Worked example on crystals that contain oxygen: band gaps

For this exercise, the band gaps of 12 crystals that contain oxygen were calculated with LDA, using Quantum ESPRESSO, and collected in the table below. The structures used here had first been relaxed with a different method, r2SCAN. The mean atomic mass needed no calculation of the kind described above, since it followed from the formula alone.

<table>
<tr><th>crystal</th><th>structure</th><th>band gap (eV)</th><th>mean atomic mass (u)</th></tr>
<tr><td>Y2Ge2O7</td><td>C2/m</td><td>3.96</td><td>39.6</td></tr>
<tr><td>Ta2O5</td><td>Pbam</td><td>2.96</td><td>63.1</td></tr>
<tr><td>Hf3SnO8</td><td>P-4m2</td><td>2.60</td><td>65.2</td></tr>
<tr><td>ZrHfPb2O6</td><td>Fm-3m</td><td>2.31</td><td>78.0</td></tr>
<tr><td>Sc2O3</td><td>Pnma</td><td>2.30</td><td>27.6</td></tr>
<tr><td>Sr2TiO4</td><td>I4/mmm</td><td>1.96</td><td>41.0</td></tr>
<tr><td>VCrO4</td><td>Cmcm</td><td>0.32</td><td>27.8</td></tr>
<tr><td>Au6AsPO8</td><td>P23</td><td>0.00</td><td>88.5</td></tr>
<tr><td>TaNbO4</td><td>Pmn2_1</td><td>0.00</td><td>56.3</td></tr>
<tr><td>Sr2VO4</td><td>I4/mmm</td><td>0.00</td><td>41.5</td></tr>
<tr><td>TaNb2VO8</td><td>Cmm2</td><td>0.00</td><td>45.5</td></tr>
<tr><td>RhO2</td><td>rutile</td><td>0.00</td><td>45.0</td></tr>
</table>

We found no clear connection between mean atomic mass and band gap among these crystals. The 3 crystals that contain vanadium had a mean band gap of 0.11 eV, against 1.79 eV for the rest.